### Computed volume per atom, minimum optical phonon frequency and maximum zone-centre phonon frequency without LO shift for crystals of four elements

The volume per atom, minimum optical phonon frequency and maximum zone-centre phonon frequency without LO shift shown here for 10 crystals of four elements come from PBEsol calculations run in VASP 6.6.1.

| crystal | volume per atom (Å³) | min. optical phonon at Γ (cm⁻¹) | max. phonon at Γ, no LO shift (cm⁻¹) |
|---|---|---|---|
| ZrHf2TiS8 (I-42m) | 19.63 | -54 | 398.6 |
| Y3Al2InN6 (P31m) | 14.79 | 116 | 681.9 |
| InCuAgPd (P3m1) | 16.20 | 71 | 218.1 |
| TaAlCoIr (P4mm) | 13.54 | 122 | 352.0 |
| Al2Ga3InN6 (P-4m2) | 11.67 | 93 | 767.4 |
| Ba2AgClO2 (R-3m) | 25.14 | 45 | 547.9 |
| Sr2AgAuO4 (C2/m) | 15.38 | 67 | 559.5 |
| CdAu2SiS4 (I-42m) | 21.32 | -36 | 471.9 |
| CsLa2AsC (P4mm) | 36.88 | -309 | 205.2 |
| ZrHf3CN (Amm2) | 15.65 | 50 | 628.8 |

There is a general tendency here: the minimum optical phonon frequency is mostly lower where the volume per atom is larger. Ba2AgClO2 and ZrHf2TiS8 go against the trend. With 25.14 Å³ against 19.63 Å³, Ba2AgClO2 has the larger volume per atom, yet its minimum optical phonon frequency of 45 cm⁻¹ is higher than the -54 cm⁻¹ of ZrHf2TiS8. For the 3 crystals that contain aluminium, the mean volume per atom comes to 13.33 Å³. The remaining crystals average 21.46 Å³. Where you see a negative value in the phonon table, read it as an imaginary frequency. Any such mode tells us this form of the structure is not stable.